**Films that contain antimony: minimum direct gap, electron affinity and ionisation energy**

The table lists minimum direct gap, electron affinity and ionisation energy for 13 films that contain antimony. All values were calculated with LDA in GPAW 26.7.0. All crystal structures come from an earlier relaxation with PBEsol.

| crystal | crystal structure | film | minimum direct gap (eV) | electron affinity (eV) | ionisation energy (eV) |
|---|---|---|---|---|---|
| In3SbP2(11-20) | P3m1 | 8.6 Å | 1.0 | 4.02 | 5.0 |
| GaBSb2(11-20) | R3m | 8.0 Å | 0.7 | 4.39 | 4.8 |
| GaInSbN(11-20) | R3m | 3.9 Å | 1.7 | 3.58 | 5.1 |
| NaSb(001) | P2_1/c | 11.0 Å | 0.9 | 2.92 | 3.7 |
| Ga5Sb4As(010) | Cm | 4.3 Å | 1.4 | 3.89 | 4.9 |
| Ga5Sb3AsP(100) | – | 8 Å, P at the surface | 0.8 | 4.21 | 5.0 |
| GaInSbP(11-20) | P3m1 | 6.3 Å | 0.6 | 4.78 | 5.0 |
| In3Sb2As(100) | I-4m2 | 4.5 Å | 0.8 | 4.19 | 5.0 |
| GaSb(110) | – | 9 Å, Sb at the surface | 0.9 | 4.27 | 4.7 |
| Ga2In2Sb3As(11-20) | – | 9 Å, As at the surface | 1.1 | 3.95 | 5.0 |
| Be5Sn5Sb4P6(110) | – | 10 Å, Sb at the surface | 0.6 | 4.35 | 4.8 |
| GaIn2Sb2As(100) | Imm2 | 8.8 Å | 0.8 | 3.93 | 4.7 |
| GaInSb2(11-20) | P3m1 | 8.9 Å | 1.0 | 4.08 | 5.0 |

The trend is negative. A larger electron affinity usually comes with a smaller minimum direct gap. Not every pair fits. For Ga2In2Sb3As(11-20), the electron affinity is 3.95 eV, larger than the 2.92 eV of NaSb(001). Its minimum direct gap of 1.1 eV is larger than the 0.9 eV of NaSb(001). Another departure involves GaInSb2(11-20) and GaIn2Sb2As(100). With 4.08 eV, GaInSb2(11-20) exceeds the 3.93 eV of GaIn2Sb2As(100) in electron affinity. The minimum direct gap of GaInSb2(11-20) still does not follow. At 1.0 eV, it is larger than the 0.8 eV of GaIn2Sb2As(100).